For 15 crystals that contain gallium, the table reports band gap, effective electron mass and effective hole mass. All entries come from HSE06 calculations run in VASP.

```
crystal              band gap (eV)  electron mass (mₑ)  hole mass (mₑ)
GaAs (wurtzite)               1.34               0.064            0.16
Al3Ga2InSb6 (P3m1)            0.62               0.076            0.18
AlGa2Cd3As3Se3 (Cm)           1.36               0.083            0.18
AlGaCu2Te4 (Pc)               1.53               0.140            0.26
GaInCu2S4 (I-42m)             1.47               0.174            0.44
Ga2Cu2TeS3 (C2)               1.84               0.175            0.40
Mg2GaAuS4 (I-42m)             2.54               0.216            1.91
Ga2BAs2P (Imm2)               1.07               0.306            0.21
Ga4SeC2S (I-4)                2.25               0.310            0.31
Al3Ga2InP6 (P3m1)             1.96               0.312            0.39
GaCuS2 (R-3m)                 1.62               0.329            0.57
Ba2GaIn3O8 (P3)               3.18               0.350            0.98
KGaS2 (I-42d)                 3.77               0.357            0.82
Be2GaCuS4 (I-42m)             3.42               0.415            0.55
GaB3N4 (P-43m)                5.02               0.459            0.62
```

Mg2GaAuS4 has the largest effective hole mass in the table, at 1.91 mₑ, and GaAs the smallest, at 0.16 mₑ. Across the table, effective hole mass mostly increases along with band gap, so a larger band gap tends to mean a larger effective hole mass. Ga4SeC2S and GaInCu2S4 run against this tendency: Ga4SeC2S has the larger band gap of the two (2.25 eV against 1.47 eV), yet its effective hole mass is smaller (0.31 mₑ against 0.44 mₑ). The comparison of GaB3N4 with Mg2GaAuS4 runs against the tendency too: band gap is 5.02 eV for GaB3N4 and 2.54 eV for Mg2GaAuS4, so GaB3N4 has the larger band gap, but effective hole mass is 0.62 mₑ for GaB3N4 and 1.91 mₑ for Mg2GaAuS4, which makes it smaller for GaB3N4. Crystals that contain arsenic, 3 in all, reach a mean effective hole mass of 0.18 mₑ. The remaining ones come to 0.62 mₑ.